For 13 point defects in crystals that contain titanium, the density of states near the Fermi level, change in volume per atom and distance to the site's neighbours were calculated with r2SCAN+rVV10. The program used was VASP. The table below shows the results.

| crystal | crystal structure | defect | DOS within 0.4 eV of the Fermi level (states/eV per atom) | change in volume (%) | mean distance to neighbours (Å) |
|---|---|---|---|---|---|
| TiTe2 | CdI2 type | 25% Bi, −1.6% biaxial strain in the (0001) plane | 0.48 | 0.6 | 2.975 |
| Ti3Pb | P6_3/mmc | 16.7% Mg, +1.2% biaxial strain in the (0001) plane | 1.12 | -0.3 | 2.942 |
| Ti2Te2C | I4/mmm | Sb-doped, cell of 25 atoms | 0.63 | -0.3 | 2.835 |
| Ti2Al2RhRu3 | P4/mmm | Mn-doped, cell of 32 atoms | 0.42 | -0.8 | 2.803 |
| TiAs | P6_3/mmc | Pb-doped, cell of 32 atoms | 0.53 | 1.6 | 2.796 |
| Ti5Ge3 | P6_3/mcm | Ta-doped, cell of 32 atoms | 0.66 | 0.5 | 2.679 |
| TiMoSe2S2 | P3m1 | As-doped, cell of 24 atoms | 0.35 | 0.0 | 2.535 |
| TiMoN2 | P-6m2 | Bi-doped, cell of 36 atoms | 0.36 | 3.8 | 2.380 |
| TiCrP | P-62m | 16.7% As | 0.60 | 1.9 | 2.367 |
| Hf2TiNbN4 | Pmn2_1 | 25% Na | 0.24 | -0.2 | 2.299 |
| Ti2Ta3C5 | C2/m | 16.7% Nb | 0.29 | 0.1 | 2.225 |
| Ti4TaC5 | R-3m | 20% N | 0.27 | -0.9 | 2.203 |
| Ti3NbN4 | Cmmm | 25% C | 0.35 | 1.5 | 2.129 |

Among these crystals, the distance to the site's neighbours ranges from 2.129 Å for Ti3NbN4 with 25% C to 2.975 Å for TiTe2 with 25% Bi. In general, the density of states near the Fermi level is higher where the distance to the site's neighbours is larger, although there are exceptions. The tendency does not hold for TiTe2 with 25% Bi and Ta-doped Ti5Ge3. For TiTe2 with 25% Bi, the distance to the site's neighbours is 2.975 Å and the density of states near the Fermi level is 0.48 states/eV per atom. For Ta-doped Ti5Ge3, they are 2.679 Å and 0.66 states/eV per atom. So TiTe2 with 25% Bi has the larger distance to the site's neighbours but the lower density of states near the Fermi level. A further exception is Mn-doped Ti2Al2RhRu3 compared with TiCrP with 16.7% As. The distance to the site's neighbours of Mn-doped Ti2Al2RhRu3 is larger (2.803 Å versus 2.367 Å), while its density of states near the Fermi level is lower (0.42 states/eV per atom versus 0.60 states/eV per atom). Although TiTe2 with 25% Bi and Ti3Pb with 16.7% Mg are almost equal in distance to the site's neighbours (2.975 Å, 2.942 Å), they differ clearly in density of states near the Fermi level (0.48 states/eV per atom, 1.12 states/eV per atom). Averaged over the 3 crystals that contain nitrogen, the distance to the site's neighbours is 2.269 Å. Averaged over the rest, it is 2.636 Å.